Results for crystals of space group Immm: band gap, Young's modulus and Debye temperature

Using r2SCAN in VASP 6.6.1, we obtain the band gap, Young's modulus and Debye temperature of 7 crystals of space group Immm. The table below lists the results.

```
crystal  band gap (eV)  Young's modulus (GPa)  elastic Debye temperature (K)
Sc2Se3             1.0                  85.65                            319
Ca5Se4S            2.5                  90.68                            362
Ca2CuO3            0.0                 179.68                            584
VPd2               0.0                 215.88                            387
Ni2Mo              0.0                 264.75                            465
VPt2               0.0                 317.16                            366
YSc4N5             0.4                 374.18                            830
```

The Young's modulus is highest for YSc4N5, at 374.18 GPa, and lowest for Sc2Se3, at 85.65 GPa. In most cases, a crystal with a higher Debye temperature also has a higher Young's modulus. Compared with VPt2, Ca2CuO3 has a higher Debye temperature, 584 K against 366 K, but a Young's modulus that is lower, 179.68 GPa against 317.16 GPa. Although Ca5Se4S and VPt2 share almost the same Debye temperature (362 K and 366 K), their Young's modulus is clearly different, 90.68 GPa and 317.16 GPa.